Here we look at 15 germanium-doped crystals. Their substitution energy and distance to the site's neighbours, given in the table, come from calculations with SevenNet-l3i5 carried out in SevenNet.

| crystal | crystal structure | defect | substitution energy (eV) | mean distance to neighbours (Å) |
|---|---|---|---|---|
| MgSiN2 | Pna2_1 | Ge-doped, cell of 32 atoms | 6.7 | 2.279 |
| Hf3N4 | I-43d | Ge-doped, cell of 28 atoms | 5.4 | 2.563 |
| MgCN2 | R-3m | Ge-doped, cell of 64 atoms | 4.6 | 1.734 |
| Al2InN3 | P3m1 | Ge-doped, cell of 36 atoms | 2.4 | 1.951 |
| ZnAl2Se4 | I-4 | Ge-doped, cell of 35 atoms | 1.9 | 2.457 |
| AlAs | wurtzite | Ge-doped, cell of 36 atoms | 1.1 | 2.498 |
| Al2CoRu | Heusler | Ge-doped, cell of 32 atoms | 1.0 | 2.541 |
| LiBeAs | P4/nmm | Ge-doped, cell of 24 atoms | 0.9 | 2.275 |
| AlInSbAs | P3m1 | Ge-doped, cell of 36 atoms | 0.8 | 2.628 |
| Al2SbAs | P-4m2 | Ge-doped, cell of 32 atoms | 0.8 | 2.503 |
| W3MoSi8 | Pmmm | Ge-doped, cell of 24 atoms | 0.7 | 2.653 |
| AlRu | R-3m | Ge-doped, −1.5% biaxial strain in the (111) plane, cell of 32 atoms | 0.6 | 2.577 |
| SiP2 | Pa-3 | Ge-doped, cell of 24 atoms | 0.5 | 2.509 |
| Ti3Al | P6_3/mmc | Ge-doped, cell of 24 atoms | -0.6 | 2.838 |
| GaInP2 | R-3m | Ge-doped, cell of 28 atoms | -1.1 | 2.706 |

- Of all the crystals in the table, Ge-doped Ti3Al has the largest distance to the site's neighbours, 2.838 Å, and Ge-doped MgCN2 the smallest, 1.734 Å.
- If we order the crystals by distance to the site's neighbours, the substitution energy mostly decreases along the list, so a larger distance to the site's neighbours tends to come with a lower substitution energy.
- Ge-doped Hf3N4 and Ge-doped LiBeAs go against this tendency. Ge-doped Hf3N4 has the larger distance to the site's neighbours (2.563 Å against 2.275 Å), yet its substitution energy is higher: 5.4 eV against 0.9 eV.
- Although the distance to the site's neighbours of Ge-doped Hf3N4 (2.563 Å) is close to that of Ge-doped Al2CoRu (2.541 Å), the two crystals differ clearly in substitution energy, with 5.4 eV and 1.0 eV.

All defects considered here are neutral, and their energies are given for atoms exchanged with the pure elements.